Here 11 crystals that contain germanium are listed with maximum zone-centre phonon frequency without LO shift, Young's modulus and transverse speed of sound. These values were calculated in SevenNet 0.13.0 with SevenNet-0.

| crystal | structure | max. phonon at Γ, no LO shift (cm⁻¹) | Young's modulus (GPa) | transverse speed of sound (km/s) |
|---|---|---|---|---|
| NiGe | CsCl type | 150.4 | 12 | 0.69 |
| Ge9Sn | R3m | 204.4 | 28 | 1.40 |
| Pd2SiGe | Pmc2_1 | 303.7 | 64 | 1.65 |
| GePb3Se4 | P4/mmm | 154.1 | 59 | 1.77 |
| GeSnSeS3 | Ima2 | 298.3 | 46 | 2.04 |
| Si2Ge2Sn | Cm | 393.8 | 54 | 2.16 |
| Sc2SiGe | Amm2 | 300.1 | 79 | 2.62 |
| ZrGeO4 | P4/nbm | 758.6 | 191 | 3.46 |
| CdSi2GeO7 | C2 | 987.9 | 160 | 3.57 |
| ZrGeO4 | Cmmm | 750.4 | 249 | 4.20 |
| Ge3C5 | P-43m | 925.5 | 321 | 4.69 |

At 4.69 km/s, Ge3C5 has the highest transverse speed of sound in the table. At the other end stands NiGe, with 0.69 km/s. Crystals with a higher Young's modulus mostly have a higher transverse speed of sound as well. The rule has exceptions. The tendency fails for Pd2SiGe and GeSnSeS3. The Young's modulus is 64 GPa for Pd2SiGe and 46 GPa for GeSnSeS3. The transverse speed of sound is 1.65 km/s for Pd2SiGe and 2.04 km/s for GeSnSeS3, so that of Pd2SiGe is lower.